Table of formation energy, density and mean nearest-neighbour distance for crystals that contain zirconium

The table lists formation energy, density and mean nearest-neighbour distance for 10 crystals that contain zirconium, calculated with SevenNet-l3i5 in SevenNet 0.13.0. Mean atomic mass comes from the formula, not from the calculations.

```
crystal	structure	formation energy (eV/atom)	mean atomic mass (u)	density (g/cm³)	mean nearest-neighbour distance (Å)
Zr6NiSn2	P-62m	-0.4584	94	7.2	2.84
Zr3HfSe8	P-43m	-1.0893	90	6.2	2.72
Zr2Cr2ReW	C2/m	-0.1877	109	10.8	2.72
ZrSi2	Fddd	-0.5676	49	4.9	2.66
SrZrO3	Pnma	-3.2453	45	5.3	2.21
ZrTiN2	C2/m	-1.6826	42	6.3	2.17
Mg2ZrTiO6	Fm-3m	-2.4539	28	3.7	2.12
ZrHf2Pb3O9	Amm2	-2.5242	81	9.1	2.12
ZrTiN2O	Cc	-1.9626	37	5.1	1.97
ZrSiGe2O8	Amm2	-2.1380	33	5.3	1.87
```

Of all entries, Zr2Cr2ReW reaches the highest formation energy (-0.1877 eV/atom), while SrZrO3 has the lowest (-3.2453 eV/atom). Crystals with a larger mean nearest-neighbour distance mostly have a higher formation energy as well.

Counterexample: SrZrO3, mean nearest-neighbour distance 2.21 Å, formation energy -3.2453 eV/atom, against ZrTiN2O, mean nearest-neighbour distance 1.97 Å, formation energy -1.9626 eV/atom. The mean nearest-neighbour distance is larger for SrZrO3, the formation energy lower. The 5 crystals that contain oxygen have a mean formation energy of -2.4648 eV/atom, the others one of -0.7971 eV/atom.